Band gaps of crystals that contain chlorine

The following table gives the band gaps of 9 crystals that contain chlorine, as calculated with HSE06@PBE in GPAW. Before these calculations, the structures were relaxed with PBE+D3(BJ). The column for the mean atomic mass was determined by the formula of each compound, not by the calculations.

| crystal | structure | band gap (eV) | mean atomic mass (u) |
|---|---|---|---|
| Bi2SeSCl2 | Pmc2_1 | 2.3 | 100.0 |
| CdHg3Cl8 | P-42m | 3.1 | 83.1 |
| ZrBr3Cl | P1 | 4.1 | 73.3 |
| Mg2CdCl6 | C2/m | 5.5 | 41.5 |
| Bi4SeS3Cl4 | Pm | 2.3 | 96.1 |
| SiPbCl6 | C2 | 4.6 | 56.0 |
| LuYCl6 | C2 | 6.2 | 59.6 |
| ZrHfBr7Cl | P1 | 4.2 | 86.4 |
| Cd2I3Cl | R-3m | 2.7 | 106.8 |

On the whole, the mean atomic mass decreased as the band gap increased, so that crystals with a larger band gap mostly had a lower mean atomic mass. This did not hold for Cd2I3Cl and Bi4SeS3Cl4. The band gap of Cd2I3Cl, 2.7 eV, exceeded that of Bi4SeS3Cl4, 2.3 eV, but the mean atomic mass of Cd2I3Cl was higher, at 106.8 u against 96.1 u.